# Crystals that contain lithium: calculated Young's modulus and bulk modulus

In a series of UPET calculations with PET-MAD-S 1.6, the Young's modulus and bulk modulus were determined for 13 crystals that contain lithium, and the table summarizes the outcome.

| crystal | Young's modulus (GPa) | bulk modulus (GPa) |
|---|---|---|
| Li2NbBiO6 (R3) | 203.74 | 123 |
| NaLiTaVO6 (R3) | 120.49 | 121 |
| LiLaCu2P2 (P-3m1) | 117.09 | 87 |
| LiCuAu (Imma) | 102.66 | 78 |
| LiIn2Pt (Heusler) | 88.82 | 87 |
| Li2AlCuAs2 (R3m) | 71.51 | 42 |
| Li3AgPd2H4 (Amm2) | 64.93 | 54 |
| LiAu4 (R-3m) | 64.71 | 103 |
| LiBeBi (P6_3/mmc) | 53.56 | 38 |
| LiAlCd2Se4 (I-42m) | 47.81 | 43 |
| Li2GeSeS2 (Cc) | 40.26 | 34 |
| Li4AgI5 (R-3m) | 36.37 | 24 |
| Li6MgI8 (Fm-3m) | 30.56 | 19 |

Crystals with a higher Young's modulus tend to have a higher bulk modulus as well, although the trend is not strict. Not all crystals follow the trend, as LiCuAu and LiAu4 show. The Young's modulus is higher for LiCuAu (102.66 GPa versus 64.71 GPa), but the bulk modulus of LiCuAu, 78 GPa, is lower than that of LiAu4, 103 GPa.

With Young's modulus values of 64.93 GPa and 64.71 GPa, Li3AgPd2H4 and LiAu4 are nearly equal in this respect, while their bulk modulus values, 54 GPa and 103 GPa, are clearly apart. Within the table, Li2NbBiO6 has the highest bulk modulus, at 123 GPa, while Li6MgI8 has the lowest, at 19 GPa.

Calculations of this kind do not show whether all of these crystals can actually be made, and some of them exist only on paper.